### Computed Young's modulus, lattice parameter c and bulk modulus for crystals of space group P4/m that contain boron

This table collects calculated Young's modulus, lattice parameter c and bulk modulus for 6 crystals of space group P4/m that contain boron, obtained with PET-OMat-S in UPET 0.3.1. The mean atomic mass follows from the chemical formula alone.

| crystal | Young's modulus (GPa) | c (Å) | mean atomic mass (u) | bulk modulus (GPa) |
|---|---|---|---|---|
| Ta5NbB4 | 408.91 | 3.306 | 104 | 257.4 |
| HfNb5B4 | 373.21 | 3.325 | 69 | 226.8 |
| LaLuB4C4 | 268.92 | 3.708 | 41 | 169.4 |
| CaTiB4C4 | 249.76 | 3.345 | 18 | 162.5 |
| Mg4CoNiIr10B4 | 243.93 | 2.911 | 109 | 220.7 |
| Hf5NbB4 | 225.36 | 3.461 | 103 | 165.7 |

As a tendency, the mean atomic mass and the lattice parameter c move in opposite directions. LaLuB4C4 has a higher mean atomic mass than CaTiB4C4, 41 u against 18 u. Its lattice parameter c is nevertheless larger, 3.708 Å against 3.345 Å. LaLuB4C4 has the largest lattice parameter c in the set, 3.708 Å, while Mg4CoNiIr10B4 has the smallest lattice parameter c, 2.911 Å.